## A survey of crystals of three elements by calculated density of states near the Fermi level and Fermi velocity

The table below collects the calculated density of states near the Fermi level and Fermi velocity of 8 crystals of three elements, obtained with AM05 in ABINIT. The crystal structures had been relaxed with PBEsol before these calculations. Mean atomic masses are taken from the formula rather than from the calculations.

```
crystal          mean atomic mass (u)  DOS within 0.2 eV of the Fermi level (states/eV per atom)  mean Fermi velocity (×10⁵ m/s)
VWN2 (P-3m1)                    65.70                                                      0.481                            5.04
WMoN2 (P-3m1)                   76.95                                                      0.433                            7.42
Li2PdSb (F-43m)                 60.52                                                      0.307                            8.16
AlNiCu2 (F-43m)                 53.19                                                      0.397                            8.17
AlCu2Mo (F-43m)                 62.51                                                      1.142                            1.99
Li2AlPd (F-43m)                 36.82                                                      0.366                            8.47
KTiSe2 (R3m)                    61.23                                                      0.581                            2.37
NaInO (P4/mmm)                  51.27                                                      0.211                            5.98
```

As a rule, the density of states near the Fermi level tends to be lower where the Fermi velocity is higher. For AlNiCu2, the Fermi velocity of 8.17 ×10⁵ m/s exceeds the 5.98 ×10⁵ m/s of NaInO, yet its density of states near the Fermi level is higher, 0.397 states/eV per atom against 0.211 states/eV per atom, contrary to the trend.